Calculated volume per atom and minimum optical phonon frequency of crystals of 5 elements

The table lists the volume per atom and minimum optical phonon frequency of 11 crystals of 5 elements, calculated with MACE-MPA-0 in MACE.

```
crystal              volume per atom (Å³)  min. optical phonon at Γ (cm⁻¹)
Ta2NbV2CrC4 (Pm)                     11.4                           104.69
AlInSiGeO7 (P1)                      11.5                           109.43
ZrHfSiGeO8 (Cm)                      12.1                          -185.87
LiLaZrTiO6 (P2/m)                    12.7                          -257.30
KLaScHfO6 (F-43m)                    14.1                          -228.58
SrCaZrSnO6 (P4/mmm)                  14.2                          -134.70
BaNaZrNbO6 (F-43m)                   14.2                           -65.01
BaSrZrSnO6 (P4_2/m)                  14.6                           -57.94
LiZrTiBiO6 (Cm)                      15.4                            57.75
RbSrLaTeO6 (F-43m)                   16.0                          -122.49
Sr2ZrNbS2O4 (I4/m)                   16.9                          -116.36
```

The volume per atom does not vary in any consistent way with the minimum optical phonon frequency among these crystals. Imaginary phonon frequencies are listed in the table as negative numbers. Their presence shows that the structure, as given, is not stable. Such results leave open whether every crystal listed can be synthesized. Several are hypothetical structures.